Listed below are the maximum atomic spin moment and maximum gap near the Fermi level of 18 point defects in crystals that contain silicon, each of them calculated at the PBE level with SIESTA. The geometries were not relaxed anew here, but taken from an earlier relaxation with PBEsol.

```
crystal    crystal structure                                                       defect  max. spin moment of an atom (μB)  max. gap near the Fermi level (eV)
Ge2SiN4               P2_1/m                                 Si vacancy, cell of 27 atoms                             0.905                                2.11
Ti2Si3C5                  Cm                                    B-doped, cell of 30 atoms                             0.339                                0.51
VCoNiSi3                 R3m  Co-on-Si antisite (next to 3 Co and 1 Ni), cell of 24 atoms                             0.991                                0.25
NbSi2BiO8              I-4m2                                    F-doped, cell of 36 atoms                             0.345                                1.13
Mg2SiO4                 Imma                   Mg vacancy (site 2 of 3), cell of 27 atoms                             0.673                                4.73
Si3N4                 P6_3/m                                   Sb-doped, cell of 42 atoms                             0.283                                1.85
SiO2                    Fddd                                   Sb-doped, cell of 36 atoms                             0.351                                3.60
Si3GeO8                   C2                                   Al-doped, cell of 24 atoms                             0.156                                4.55
Sc2Si2O7                C2/m                                 Sc vacancy, cell of 32 atoms                             0.474                                4.35
Si2CO6                    C2                                    B-doped, cell of 54 atoms                             0.196                                6.19
Mg2SiSnN4                I-4                                 Sn vacancy, cell of 31 atoms                             0.707                                0.90
LaLuSi2O7                 C2                                                       25% Al                             0.251                                4.69
Si2GeO6                   C2                                                      12.5% B                             0.257                                4.30
LuScSi2O7                 C2                                   Al-doped, cell of 44 atoms                             0.350                                4.59
Mg2SiGeN4               P2_1                                   Ga-doped, cell of 32 atoms                             0.178                                3.24
SiGeN2O                   Cm                                                       25% Al                             0.270                                3.07
Zn4SiGeO8               P3m1                                    N-doped, cell of 28 atoms                             0.440                                1.64
Si7Ge                  P-43m                            Si interstitial, cell of 33 atoms                             0.001                                0.42
```

The maximum atomic spin moment offers little guidance as to the maximum gap near the Fermi level here, since the two show no clear connection across the table. Of all the crystals listed, the Co-on-Si antisite in VCoNiSi3 shows the largest maximum atomic spin moment (0.991 μB), while the smallest maximum atomic spin moment belongs to the Si interstitial in Si7Ge (0.001 μB). F-doped NbSi2BiO8 and Al-doped LuScSi2O7 share almost the same maximum atomic spin moment (0.345 μB as against 0.350 μB), and yet the maximum gap near the Fermi level of F-doped NbSi2BiO8, 1.13 eV, stands clearly apart from the 4.59 eV of Al-doped LuScSi2O7.